Table of crystals that contain silver with their density and mean nearest-neighbour distance

Below you'll find density and mean nearest-neighbour distance for 16 crystals that contain silver. These are calculated values (PW91, run in Quantum ESPRESSO). The mean atomic mass isn't a calculated result. It follows directly from the formula.

| crystal | density (g/cm³) | mean nearest-neighbour distance (Å) | mean atomic mass (u) |
|---|---|---|---|
| LiAg2Ge (Heusler) | 7.4 | 2.7871 | 73.8 |
| AgCl (rock salt) | 5.4 | 2.7976 | 71.7 |
| AgF (rock salt) | 6.7 | 2.5014 | 63.4 |
| AgBr (rock salt) | 6.3 | 2.9127 | 93.9 |
| LiAg (CsCl type) | 6.0 | 2.7471 | 57.4 |
| Na2InAgP2 (P-4m2) | 4.2 | 2.7869 | 55.1 |
| ScAg (CsCl type) | 6.3 | 2.9710 | 76.4 |
| MgAg (CsCl type) | 5.9 | 2.8840 | 66.1 |
| AgPt (P4/mmm) | 15.2 | 2.7923 | 151.5 |
| ZnAg2Ge (Heusler) | 8.4 | 2.8372 | 88.4 |
| TaAgO3 (cubic perovskite) | 8.9 | 2.1558 | 67.4 |
| CdAg (CsCl type) | 9.5 | 2.9270 | 110.1 |
| AgGaS2 (I-42d) | 4.5 | 2.3788 | 60.4 |
| CdAg2Ge (Heusler) | 8.7 | 2.9209 | 100.2 |
| Mg2AgAu (Heusler) | 8.1 | 2.8669 | 88.4 |
| AgAu2N (P4/mmm) | 10.6 | 2.1519 | 129.0 |

Going up in mean atomic mass, the density mostly goes up as well: a higher mean atomic mass tends to come with a higher density. AgBr and TaAgO3 go against it. The mean atomic mass of AgBr is higher than that of TaAgO3 (93.9 u and 67.4 u), but the density of AgBr is lower: 6.3 g/cm³ compared with 8.9 g/cm³. Why is AgBr less dense when its atoms are heavier? They take up more room, 24.710 Å³ per atom versus 12.626 Å³ for TaAgO3, and with density being mean atomic mass divided by volume per atom, that's the whole story.